Here are 10 crystals of space group Pnma that contain oxygen with their formation energy and band gap. None of these numbers were measured. They come from LDA calculations run in CP2K.

| crystal | formation energy (eV/atom) | band gap (eV) |
|---|---|---|
| CdSnO3 | -1.58 | 0.9 |
| InBiO3 | -1.51 | 2.4 |
| MgTiO3 | -3.19 | 2.5 |
| LaInO3 | -2.76 | 2.8 |
| InPO4 | -2.25 | 3.0 |
| MgGeO3 | -2.32 | 3.3 |
| GaPO4 | -2.34 | 3.8 |
| LaScO3 | -3.87 | 4.1 |
| ZrO2 | -3.54 | 4.2 |
| AlPO4 | -2.87 | 5.7 |

At the top for band gap stands AlPO4, with 5.7 eV. At the bottom stands CdSnO3, with 0.9 eV. There is a clear trend. A higher formation energy tends to come with a smaller band gap. A few crystals may break it. Not every crystal fits. MgGeO3 has a higher formation energy than MgTiO3, -2.32 eV/atom against -3.19 eV/atom. Yet its band gap is larger, 3.3 eV against 2.5 eV. AlPO4 and LaScO3 also go against the trend. AlPO4 has the higher formation energy, -2.87 eV/atom against -3.87 eV/atom. Yet its band gap is larger, at 5.7 eV against 4.1 eV. On average, the band gap is 4.2 eV for the 3 crystals that contain phosphorus, and 2.9 eV for the others. Look at AlPO4 5.7 eV, GaPO4 3.8 eV, InPO4 3.0 eV. Only one element changes, down a single group, and the band gap goes down every time.